We ran PET-OMat-S calculations in UPET 0.3.1 for 8 point defects in crystals that contain zirconium. The table gives the resulting outward shift of the neighbours, maximum shift of a host atom and defect formation energy for each of them.

| crystal | crystal structure | defect | mean outward shift of neighbours (Å) | max. shift of a host atom (Å) | defect formation energy (eV) |
|---|---|---|---|---|---|
| ZrHfSe4 | R-3m | Se vacancy (next to 1 Hf, 3 Se and 3 Zr), cell of 23 atoms | -0.2 | 0.68 | 0.5 |
| ZrMoN2 | P-6m2 | Mo vacancy, −0.5% biaxial strain in the (0001) plane, cell of 35 atoms | 0.1 | 0.14 | -0.2 |
| Zr3Sn | Fm-3m | Sn-on-Zr antisite (next to 8 Zr), cell of 32 atoms | -0.1 | 0.13 | -0.9 |
| SrZrN2 | R-3m | Sr vacancy, cell of 27 atoms | 0.1 | 0.11 | 3.8 |
| ZrHfTi2N4 | Pmm2 | Zr vacancy, cell of 31 atoms | 0.1 | 0.08 | 3.4 |
| Zr5S8 | R-3m | Zr vacancy (site 2 of 3), cell of 25 atoms | 0.0 | 0.08 | 2.5 |
| ZrHfN2 | P-6m2 | N vacancy, cell of 47 atoms | 0.0 | 0.06 | 3.4 |
| ZrNi5 | F-43m | Ni-on-Zr antisite, cell of 24 atoms | 0.0 | 0.06 | 4.1 |

Looking at the defect formation energy column, the values range from -0.9 eV for the Sn-on-Zr antisite in Zr3Sn up to 4.1 eV for the Ni-on-Zr antisite in ZrNi5. The defect formation energy and the maximum shift of a host atom tend to move in opposite directions: where the defect formation energy is higher, the maximum shift of a host atom is usually smaller. The Se vacancy in ZrHfSe4 and the Sn-on-Zr antisite in Zr3Sn go against this tendency. With a defect formation energy of 0.5 eV, the Se vacancy in ZrHfSe4 is above the Sn-on-Zr antisite in Zr3Sn (-0.9 eV), while the maximum shift of a host atom of the Se vacancy in ZrHfSe4, 0.68 Å, is larger than that of the Sn-on-Zr antisite in Zr3Sn, 0.13 Å. We treat neutral defects only, with energies for atoms exchanged with the pure elements.